# Crystals of three elements and their band gap and maximum atomic spin moment

The following table gives band gap and maximum atomic spin moment for 11 crystals of three elements. Each value is a calculated one. The method is PBE0, and the program is VASP. Before these calculations, the structures were relaxed with a different method, PBE.

```
crystal   structure  band gap (eV)  max. spin moment of an atom (μB)
MgMnSe2       P-4m2            4.1                             4.451
LiFeF4     I4_1/amd            5.1                             4.352
LiCoF4     I4_1/amd            4.6                             3.246
MnZn4S5        P3m1            3.0                             4.484
MgMnTe2       P-4m2            3.9                             4.463
ZnCr2S4      spinel            2.4                             3.044
MnAs2O6       P-31m            3.5                             4.622
MnCdTe2        Pmmm            0.0                             4.468
ZnCr2Se4     spinel            1.9                             3.141
Mn3CdSe4       P3m1            2.3                             4.543
MnCdTe2         R3m            2.1                             4.526
```

There is no clear trend between the maximum atomic spin moment and the band gap among these crystals. Among these crystals, 7 contain manganese. Their mean maximum atomic spin moment is 4.508 μB. For the rest it is 3.446 μB. MgMnTe2 and MnCdTe2 (Pmmm) match closely in maximum atomic spin moment (4.463 μB, 4.468 μB). Yet the band gap of MgMnTe2 is 3.9 eV, while that of MnCdTe2 (Pmmm) is 0.0 eV.